Listed below are density and maximum zone-centre phonon frequency without LO shift for 9 crystals that contain niobium. None of the values is measured, since all come from PBEsol calculations in VASP.

| crystal | structure | density (g/cm³) | max. phonon at Γ, no LO shift (cm⁻¹) |
|---|---|---|---|
| Li2NbBiO6 | R-3 | 6.09 | 752.1 |
| Nb2Al3Ni | P6_3/mmc | 6.17 | 535.1 |
| Nb2SeS | P-6m2 | 7.62 | 347.3 |
| NbWO4 | Cmmm | 8.32 | 706.1 |
| NbMo | R-3m | 9.36 | 234.3 |
| NbMo2 | Fmmm | 9.87 | 239.1 |
| TaNbAs2 | Imm2 | 10.28 | 274.4 |
| NbCo2Rh | P4/mmm | 10.45 | 252.5 |
| NbPt | R-3m | 14.93 | 180.9 |

In most cases, a higher maximum zone-centre phonon frequency without LO shift goes with a lower density. One exception concerns TaNbAs2 and NbMo. Of the two, TaNbAs2 has the higher maximum zone-centre phonon frequency without LO shift, at 274.4 cm⁻¹ compared with 234.3 cm⁻¹. Its density of 10.28 g/cm³ is nevertheless higher than the 9.36 g/cm³ found for NbMo. The density ranges from 6.09 g/cm³ for Li2NbBiO6 to 14.93 g/cm³ for NbPt.